### Table of density, volume per atom and transverse speed of sound for crystals of four elements

The table below gives the density, volume per atom and transverse speed of sound of 20 crystals of four elements, which I calculated with PET-MAD-S 1.6 in UPET. The mean atomic mass needs no calculation. I derived it from the formula of each crystal.

| crystal | structure | density (g/cm³) | mean atomic mass (u) | volume per atom (Å³) | transverse speed of sound (km/s) |
|---|---|---|---|---|---|
| Mg3ZnSi4N8 | P1 | 3.58 | 22.7 | 10.53 | 5.62 |
| Al2GaBN4 | Fmm2 | 4.20 | 23.8 | 9.41 | 5.46 |
| Nb3V2CN4 | Amm2 | 7.36 | 44.9 | 10.12 | 5.28 |
| TiNb2MoN4 | P3m1 | 7.72 | 48.2 | 10.38 | 4.85 |
| Zr2HfTiN4 | C2/m | 8.45 | 58.1 | 11.42 | 3.98 |
| HfNbCN | P4/mmm | 10.75 | 74.4 | 11.48 | 3.72 |
| TaNbMoP3 | Amm2 | 8.35 | 77.1 | 15.34 | 3.69 |
| TiCu2WO6 | R-3 | 7.26 | 45.5 | 10.40 | 3.36 |
| ZrSi3Ge2N8 | Pm | 4.23 | 30.9 | 12.13 | 2.75 |
| Zr2Pb2N3F3 | Pmmm | 7.66 | 69.6 | 15.08 | 2.63 |
| ScHfW2Mo2 | Imm2 | 11.90 | 130.5 | 18.20 | 2.60 |
| ZrTiPt2Si4 | Pm | 8.81 | 80.2 | 15.11 | 2.60 |
| Mg4TeSeS2 | Pm | 2.93 | 46.0 | 26.07 | 2.41 |
| ScVPb2O6 | Amm2 | 7.37 | 60.6 | 13.65 | 2.37 |
| Ga2In2SeS3 | Pm | 4.73 | 68.0 | 23.89 | 2.11 |
| Y2MgAg2Sn | P3m1 | 6.23 | 89.4 | 23.83 | 2.10 |
| Ba2Ag2BiSb | P-3m1 | 6.99 | 136.9 | 32.52 | 1.94 |
| GaInTeS2 | Imm2 | 4.34 | 75.3 | 28.77 | 1.90 |
| Zn2Cd3HgS6 | P3m1 | 5.07 | 71.7 | 23.51 | 1.90 |
| CsRbPdCl6 | F-43m | 3.40 | 59.7 | 29.15 | 1.45 |

As a rule, a higher transverse speed of sound goes with a smaller volume per atom here, with some exceptions. TaNbMoP3 and ScVPb2O6 go against this: TaNbMoP3 has the higher transverse speed of sound of the two (3.69 km/s against 2.37 km/s), yet its volume per atom is larger (15.34 Å³ against 13.65 Å³). Averaged over the 8 crystals that contain nitrogen, the transverse speed of sound is 4.29 km/s. For the rest it is 2.37 km/s.